For 8 crystals of space group Pm, the table gives the volume per atom, density and effective electron mass as calculated with PBEsol in GPAW.

```
crystal,volume per atom (Å³),density (g/cm³),electron mass (mₑ)
ZnAl2SnN4,11.92,5.121,0.17
SiGe4SnN8,12.67,5.142,0.26
Ge2SnN4,13.66,5.557,0.19
SiGeSnN4,12.95,5.045,0.28
Cs2PNO6,22.36,3.021,1.03
Al5SbAsP3,22.53,3.129,0.29
ZnCd3Se2S2,24.76,5.237,0.09
Ga2In2SeS3,21.79,5.185,0.23
```

The density ranges from 3.021 g/cm³ for Cs2PNO6 to 5.557 g/cm³ for Ge2SnN4. The density mostly decreases as the effective electron mass increases: a larger effective electron mass usually comes with a lower density. Compared with ZnAl2SnN4, Ga2In2SeS3 has a larger effective electron mass (0.23 mₑ against 0.17 mₑ) but a higher density (5.185 g/cm³ against 5.121 g/cm³), contrary to the trend.